### Calculated density of states near the Fermi level and volume per atom of crystals of space group Fm-3m

The values in the table were not taken from experiment but calculated with PBEsol in the unnamed plane-wave code: they gave the density of states near the Fermi level and volume per atom of 10 crystals of space group Fm-3m. The mean atomic mass needed no calculation of the kind described above, since it followed from the formula alone.

```
crystal     DOS within 0.2 eV of the Fermi level (states/eV per atom)  volume per atom (Å³)  mean atomic mass (u)
YH3                                                              0.09                  8.30                 22.98
LaH3                                                             0.04                 10.40                 35.48
Cd2MoSiO6                                                        0.33                 10.55                 44.48
InCu7                                                            0.24                 12.52                 69.96
Ba2NaRuO6                                                        0.49                 13.72                 49.47
AlIr7                                                            0.77                 13.96                171.57
KBaHf2O6                                                         0.64                 14.29                 62.94
Hf2Ga6C                                                          0.61                 15.89                 87.48
Ba2AlOsSe6                                                       1.00                 24.50                 96.57
LaMg3                                                            0.53                 25.61                 52.96
```

On the whole, the volume per atom was larger where the density of states near the Fermi level was higher. This did not hold for AlIr7 and LaMg3. Although the density of states near the Fermi level was higher for AlIr7 (0.77 states/eV per atom) than for LaMg3 (0.53 states/eV per atom), the volume per atom of AlIr7 (13.96 Å³) was smaller than that of LaMg3 (25.61 Å³). In this set, the volume per atom ranged from 8.30 Å³ for YH3 to 25.61 Å³ for LaMg3.